## Sheets that contain tellurium, maximum atomic spin moment and mean nearest-neighbour distance from calculation

Table contents: maximum atomic spin moment and mean nearest-neighbour distance of 9 sheets that contain tellurium, from PBEsol calculations performed with VASP.

```
crystal    max. spin moment of an atom (μB)  mean nearest-neighbour distance (Å)
Ti3WTe6S2                               0.2                               2.5518
VMoTeS3                                 0.0                               2.4040
CrTe2                                   2.6                               2.6615
TiBi3Te6                                0.8                               2.9175
VSbTeSe3                                1.1                               2.5579
MnBi2Te4                                4.2                               2.9565
NiTe                                    0.1                               2.5093
VTeSe                                   0.8                               2.5223
FeTe                                    1.8                               2.5277
```

The largest maximum atomic spin moment is found for MnBi2Te4, the smallest maximum atomic spin moment for VMoTeS3. The data show a general trend of mean nearest-neighbour distance rising with maximum atomic spin moment. FeTe deviates from this trend: its maximum atomic spin moment (1.8 μB) exceeds that of TiBi3Te6 (0.8 μB), yet its mean nearest-neighbour distance (2.5277 Å) is smaller than that of TiBi3Te6 (2.9175 Å).